**Calculated band gaps of crystals of two elements**

The table lists band gaps for 13 crystals of two elements, calculated with revPBE in PySCF. These calculations use structures relaxed earlier with PBEsol. The formula alone fixes the mean atomic mass, so no calculation enters that column.

| crystal | structure | band gap (eV) | mean atomic mass (u) |
|---|---|---|---|
| LuS | rock salt | 0.00 | 103.52 |
| In2Ag | I4/mcm | 0.00 | 112.50 |
| Ge3N4 | P6_3/m | 2.08 | 39.13 |
| RuSi | P2_13 | 0.25 | 64.58 |
| SiC | WC type | 0.00 | 20.05 |
| LaS | rock salt | 0.00 | 85.48 |
| Pt2Sb3 | P6_3/mmc | 0.00 | 151.09 |
| ZrO2 | fluorite | 3.44 | 41.07 |
| ZrC | rock salt | 0.00 | 51.62 |
| AlN | rock salt | 4.54 | 20.49 |
| GeO2 | P3_221 | 3.48 | 34.88 |
| SiO2 | P6_222 | 6.90 | 20.03 |
| ZnS | zinc blende | 2.29 | 48.72 |

Splitting the table gives a mean band gap of 4.61 eV for the 3 crystals that contain oxygen and 0.92 eV for the rest. As a rule, where the band gap is larger, the mean atomic mass is lower. Not every pair follows the rule. The band gap of ZnS is larger than that of SiC, 2.29 eV against 0.00 eV, yet its mean atomic mass, 48.72 u, is higher than that of SiC, 20.05 u.